Calculated Young's modulus and Drude plasma energy for crystals that contain iridium

Below are Young's modulus and Drude plasma energy of 15 crystals that contain iridium. They come from r2SCAN calculations run in the unnamed plane-wave code.

```
crystal,Young's modulus (GPa),Drude plasma energy (eV)
CuIr2 (I4/mcm),166.06,4.231
AlCuAgIr (P3m1),176.12,6.357
Ta2CuIr (I4/mmm),191.59,5.659
TiAlIr (I4mm),220.43,3.359
Pt2RhIr (P3m1),261.02,6.770
AgRhIr2 (P3m1),269.43,7.176
Al2RhIr (P4/mmm),291.72,4.503
TiAgIr2 (P4/mmm),293.04,4.289
AgIrWMo (Pmm2),307.44,4.815
AgIrW2 (Pmm2),321.89,4.845
ZrIr3 (Cu3Au type),416.63,6.309
PtRhIr2 (P4mm),432.74,7.819
TiIr3 (I4/mmm),465.62,5.046
PtIrWMo (Pmm2),468.11,5.510
NbIr3 (Cu3Au type),541.41,5.522
```

The Young's modulus ranges from 166.06 GPa for CuIr2 to 541.41 GPa for NbIr3. The Drude plasma energy and the Young's modulus show no clear relation in this table. A similar Drude plasma energy does not mean a similar Young's modulus. AlCuAgIr and ZrIr3 have 6.357 eV and 6.309 eV, but 176.12 GPa and 416.63 GPa.